The table lists 7 bromine-doped crystals that contain sulfur with their distance to the site's neighbours, density of states near the Fermi level and change in volume per atom. All values were calculated with PBEsol in VASP.

```
crystal     crystal structure                      defect  mean distance to neighbours (Å)  DOS within 0.4 eV of the Fermi level (states/eV per atom)  change in volume (%)
Re3MoTe4S4                R3m  Br-doped, cell of 24 atoms                            2.505                                                       0.22                 0.553
Mg6SeSO4                P-3m1  Br-doped, cell of 48 atoms                            2.616                                                       0.05                 1.889
ReMoTe2S2                Imm2  Br-doped, cell of 24 atoms                            2.731                                                       0.33                −0.749
TiWCS                   P-6m2  Br-doped, cell of 32 atoms                            2.754                                                       0.44                 1.754
ZrWCS                   P-6m2  Br-doped, cell of 32 atoms                            2.761                                                       0.43                 1.149
ScS                 rock salt  Br-doped, cell of 32 atoms                            2.788                                                       0.53                 1.509
Ta4SeS                   P4mm  Br-doped, cell of 24 atoms                            3.108                                                       0.53                14.271
```

Compare the distance to the site's neighbours with the density of states near the Fermi level. In most cases the crystal whose distance to the site's neighbours is larger also has the higher density of states near the Fermi level. Br-doped Mg6SeSO4 is an exception. Its distance to the site's neighbours is larger than that of Br-doped Re3MoTe4S4 (2.616 Å against 2.505 Å). Yet its density of states near the Fermi level is lower: 0.05 states/eV per atom against 0.22 states/eV per atom.